Calculated values of ionisation energy, electron affinity and band gap are reported here for 20 films that contain sulfur. All calculations used PBE+D3(BJ) as implemented in GPAW. Prior to these calculations, all structures had been relaxed with PBEsol.

| crystal | crystal structure | film | ionisation energy (eV) | electron affinity (eV) | band gap (eV) |
|---|---|---|---|---|---|
| K2Na4S3(111) | – | 11 Å, K at the surface | 2.329 | 0.9 | 1.4 |
| CsKS(110) | half-Heusler | 10.9 Å | 3.154 | 1.4 | 1.8 |
| Na2S(111) | – | 11 Å, Na at the surface | 4.046 | 1.6 | 2.5 |
| Na4Li2S3(111) | – | 11 Å, Li at the surface | 5.152 | 2.4 | 2.8 |
| BeCdSeS(11-20) | R3m | 3.9 Å | 6.196 | 3.2 | 3.0 |
| MgZn2CdS4(11-20) | P3m1 | 3.9 Å | 6.330 | 3.2 | 3.1 |
| ZnS(110) | zinc blende | 7.6 Å | 6.094 | 3.5 | 2.6 |
| Mg3ZnS4(11-20) | P-6m2 | 10.6 Å | 5.758 | 3.6 | 2.2 |
| Zn3Se2S(100) | Cmc2_1 | 17.6 Å | 5.801 | 3.8 | 2.0 |
| CdZnS2(11-20) | P3m1 | 7.9 Å | 6.121 | 3.9 | 2.2 |
| NaBiS2(11-20) | R-3m | 6.0 Å | 4.489 | 4.0 | 0.5 |
| Zn2CdSe2S(11-20) | P3m1 | 10.1 Å | 5.742 | 4.0 | 1.7 |
| In2CuAgS4(100) | I-4 | 5.6 Å | 4.973 | 4.1 | 0.9 |
| ZnCdSeS(11-20) | R3m | 12.0 Å | 5.651 | 4.1 | 1.5 |
| Cd2SeS(11-20) | R3m | 8.4 Å | 5.859 | 4.2 | 1.6 |
| MgHg2SeS2(11-20) | P3m1 | 8.4 Å | 5.741 | 4.4 | 1.3 |
| Na4Ag2S3(111) | – | 11 Å, Ag at the surface | 5.320 | 4.6 | 0.8 |
| Cd4Se3S(10-10) | – | 15 Å, S at the surface | 5.846 | 4.7 | 1.2 |
| LiGaS2(10-10) | P-3m1 | 18.3 Å | 6.251 | 4.8 | 1.4 |
| Na2CdSnS4(001) | I-42m | 6.6 Å | 6.448 | 5.8 | 0.7 |

MgZn2CdS4(11-20) has the largest band gap, at 3.1 eV. NaBiS2(11-20) has the smallest, at 0.5 eV. Electron affinity and band gap tend to move in opposite directions here. Crystals with a larger electron affinity mostly show a smaller band gap. The tendency does not hold for Mg3ZnS4(11-20) compared with K2Na4S3(111). With electron affinity values of 3.6 eV and 0.9 eV, their band gaps are 2.2 eV and 1.4 eV, so the band gap of Mg3ZnS4(11-20) is larger.